For 15 crystals that contain silver, we calculated the Fermi velocities using PBEsol as implemented in GPAW, and the results are collected here. Structural relaxation was done separately, with PBE. The mean atomic mass comes from the formula alone and needs no calculation.

| crystal | structure | mean Fermi velocity (×10⁵ m/s) | mean atomic mass (u) |
|---|---|---|---|
| AlAg3 | Cu3Au type | 11.795 | 88 |
| AgIrW2 | Pmm2 | 3.809 | 167 |
| AgW | Cmmm | 5.576 | 146 |
| LiAg | P3m1 | 9.559 | 57 |
| AgTe | zinc blende | 5.491 | 118 |
| NiAg3 | Cu3Au type | 4.459 | 96 |
| AgAu | P4/mmm | 12.447 | 152 |
| NiAgSn2 | P-3m1 | 7.475 | 101 |
| In3Ag | P4/mmm | 9.722 | 113 |
| AlFeNiAg | F-43m | 3.512 | 62 |
| ScAgSe2 | P4/mmm | 5.128 | 78 |
| AgRe | Cmmm | 5.322 | 147 |
| NiAg2Sn | Heusler | 5.888 | 98 |
| ZnAg3 | Cmmm | 10.394 | 97 |
| Zr2Ag | I4/mmm | 4.096 | 97 |

At the two ends of the Fermi velocity range sit AgAu, with 12.447 ×10⁵ m/s, and AlFeNiAg, with 3.512 ×10⁵ m/s. Here the Fermi velocity and the mean atomic mass appear largely unrelated.